Listed below are the minimum direct gap, formation energy and volume per atom of 12 crystals of four elements, as calculated using PBEsol and the Quantum ESPRESSO code.

```json
[
  {"crystal": "Al3InSb2As2", "structure": "Pmm2", "minimum direct gap (eV)": 0.384, "formation energy (eV/atom)": -0.21, "volume per atom (Å³)": 27.113},
  {"crystal": "Al3InSbAs3", "structure": "Cm", "minimum direct gap (eV)": 0.849, "formation energy (eV/atom)": -0.29, "volume per atom (Å³)": 25.510},
  {"crystal": "AlGaIn2N4", "structure": "I-4", "minimum direct gap (eV)": 0.920, "formation energy (eV/atom)": -0.52, "volume per atom (Å³)": 12.956},
  {"crystal": "YSc2AlN4", "structure": "C2/m", "minimum direct gap (eV)": 1.145, "formation energy (eV/atom)": -1.70, "volume per atom (Å³)": 11.363},
  {"crystal": "Al2In2AsP3", "structure": "P3m1", "minimum direct gap (eV)": 1.296, "formation energy (eV/atom)": -0.34, "volume per atom (Å³)": 23.419},
  {"crystal": "Ca2LiReO6", "structure": "Fm-3m", "minimum direct gap (eV)": 1.779, "formation energy (eV/atom)": -2.35, "volume per atom (Å³)": 11.082},
  {"crystal": "Ba2LiReO6", "structure": "Fm-3m", "minimum direct gap (eV)": 2.005, "formation energy (eV/atom)": -2.46, "volume per atom (Å³)": 13.183},
  {"crystal": "Li2TaNbO6", "structure": "P4/m", "minimum direct gap (eV)": 2.373, "formation energy (eV/atom)": -2.62, "volume per atom (Å³)": 11.261},
  {"crystal": "LaTi2TaO8", "structure": "I-4m2", "minimum direct gap (eV)": 2.735, "formation energy (eV/atom)": -3.04, "volume per atom (Å³)": 12.940},
  {"crystal": "BaCaHf2O6", "structure": "Amm2", "minimum direct gap (eV)": 3.952, "formation energy (eV/atom)": -3.43, "volume per atom (Å³)": 13.882},
  {"crystal": "SrCaHf2O6", "structure": "P4mm", "minimum direct gap (eV)": 3.998, "formation energy (eV/atom)": -3.40, "volume per atom (Å³)": 13.816},
  {"crystal": "ZrHfGe2O8", "structure": "I-4", "minimum direct gap (eV)": 4.168, "formation energy (eV/atom)": -2.70, "volume per atom (Å³)": 10.337}
]
```

The minimum direct gap is largest for ZrHfGe2O8 (4.168 eV) and smallest for Al3InSb2As2 (0.384 eV). The data indicate an inverse tendency: where the minimum direct gap is larger, the formation energy is mostly lower. One departure from the trend involves ZrHfGe2O8 and BaCaHf2O6: ZrHfGe2O8 has the larger minimum direct gap of the two (4.168 eV versus 3.952 eV) but the higher formation energy (-2.70 eV/atom versus -3.43 eV/atom). Those 3 crystals that contain hafnium show a mean minimum direct gap of 4.039 eV, whereas the others show 1.498 eV.